Comparing crystals with the half-Heusler structure by heat capacity at 300 K and transverse speed of sound

The table brings together 8 crystals with the half-Heusler structure and their heat capacity at 300 K and transverse speed of sound, every figure the result of a calculation with PBEsol, run in Quantum ESPRESSO.

| crystal | isobaric heat capacity at 300 K (J/(K·mol of atoms)) | transverse speed of sound (km/s) |
|---|---|---|
| LiAlGe | 22.17 | 3.9 |
| TiPtSi | 22.38 | 2.9 |
| HfPtSi | 23.29 | 2.4 |
| TiPtGe | 23.30 | 2.5 |
| TaNiSi | 23.31 | 2.8 |
| CaMgGe | 23.86 | 3.2 |
| YPtSb | 24.39 | 2.3 |
| YZnPb | 25.60 | 1.4 |

For heat capacity at 300 K, YZnPb sits at the upper end of the table with 25.60 J/(K·mol of atoms) and LiAlGe at the lower end with 22.17 J/(K·mol of atoms). On the whole, crystals with a higher heat capacity at 300 K have a lower transverse speed of sound, though the rule is not strict. The trend is not without exceptions. The heat capacity at 300 K of CaMgGe is higher than that of HfPtSi, 23.86 J/(K·mol of atoms) compared with 23.29 J/(K·mol of atoms), but the transverse speed of sound of CaMgGe is higher: 3.2 km/s against 2.4 km/s.